Table of density and volume per atom for crystals that contain titanium

Listed here are 12 crystals that contain titanium together with their density and volume per atom, as calculated in MACE 0.3.16 at the MACE-MPA-0 level. The mean atomic mass is not a calculated result but follows directly from the formula.

| crystal | density (g/cm³) | volume per atom (Å³) | mean atomic mass (u) |
|---|---|---|---|
| YZr2Ti (P3m1) | 5.61 | 23.604 | 79.81 |
| TiMoGe4 (P2/c) | 7.62 | 15.774 | 72.39 |
| Ti4Cu3Ir (P4/mmm) | 8.15 | 14.633 | 71.79 |
| HfTi2Nb3C6 (C2/m) | 7.72 | 11.200 | 52.08 |
| TiAlCu2 (P4/mmm) | 6.13 | 13.678 | 50.49 |
| ZrTiGe2S8 (Immm) | 3.64 | 20.583 | 45.07 |
| ZrTiS4 (Pmmn) | 3.03 | 24.417 | 44.56 |
| Ti2InN3 (P-3m1) | 6.51 | 10.736 | 42.10 |
| Zr2TiSiO8 (P-4m2) | 4.90 | 10.906 | 32.20 |
| TiGeO4 (C2) | 2.46 | 20.730 | 30.75 |
| CaTiO3 (R-3) | 3.63 | 12.439 | 27.19 |
| TiSi3O8 (R-3m) | 1.90 | 18.973 | 21.68 |

Where the density is higher, the mean atomic mass is usually higher too, although the relation is not strict. The tendency does not hold for HfTi2Nb3C6 and YZr2Ti. Although HfTi2Nb3C6 has a higher density (7.72 g/cm³, against 5.61 g/cm³ for YZr2Ti), its mean atomic mass of 52.08 u is lower than the 79.81 u of YZr2Ti. Although the atoms of YZr2Ti are heavier, it is the less dense of the two, because they take up more room: 23.604 Å³ per atom against 11.200 Å³ for HfTi2Nb3C6. Density is mean atomic mass divided by volume per atom, so the larger volume more than offsets the extra mass.